Calculated bulk modulus, maximum zone-centre phonon frequency without LO shift and volume per atom for crystals of space group P4/mmm

For 17 crystals of space group P4/mmm, bulk modulus, maximum zone-centre phonon frequency without LO shift and volume per atom were calculated with PBEsol in the unnamed plane-wave code. The table sums up what came out.

| crystal | bulk modulus (GPa) | max. phonon at Γ, no LO shift (cm⁻¹) | volume per atom (Å³) |
|---|---|---|---|
| TaAl5Rh4 | 200 | 406.2 | 13.763 |
| AlRu3Mo2 | 272 | 338.2 | 13.980 |
| BaGe2PbO6 | 169 | 615.6 | 11.639 |
| Fe5Co4Ni | 210 | 277.6 | 11.002 |
| In2Ni | 93 | 216.7 | 19.150 |
| AlRh2Mo | 252 | 347.2 | 13.698 |
| TiTaVAl5 | 131 | 350.5 | 15.334 |
| ScZnAu6 | 149 | 207.5 | 16.944 |
| Lu5Y2GaN8 | 179 | 565.3 | 13.027 |
| Ti2NbAl5 | 123 | 338.2 | 15.746 |
| NbAl3Ni2 | 166 | 361.0 | 13.231 |
| TiCrCN | 262 | 628.0 | 8.883 |
| TaAl6Cu | 113 | 348.4 | 15.229 |
| TiNiSi2 | 171 | 410.2 | 12.429 |
| TiIr2W | 296 | 266.6 | 14.691 |
| ZrHfC2 | 243 | 562.4 | 12.470 |
| SrZrTi2O6 | 197 | 817.9 | 11.362 |

In most cases a larger volume per atom goes along with a lower maximum zone-centre phonon frequency without LO shift. TaAl5Rh4 goes against this: its volume per atom is larger than that of Fe5Co4Ni (13.763 Å³ against 11.002 Å³), yet its maximum zone-centre phonon frequency without LO shift is higher (406.2 cm⁻¹ against 277.6 cm⁻¹). Of all the crystals listed, SrZrTi2O6 has the highest maximum zone-centre phonon frequency without LO shift (817.9 cm⁻¹) and ScZnAu6 the lowest (207.5 cm⁻¹).

One caveat: not all of these crystals are known to be makeable, and calculations of this kind do not settle that. Some are paper-only.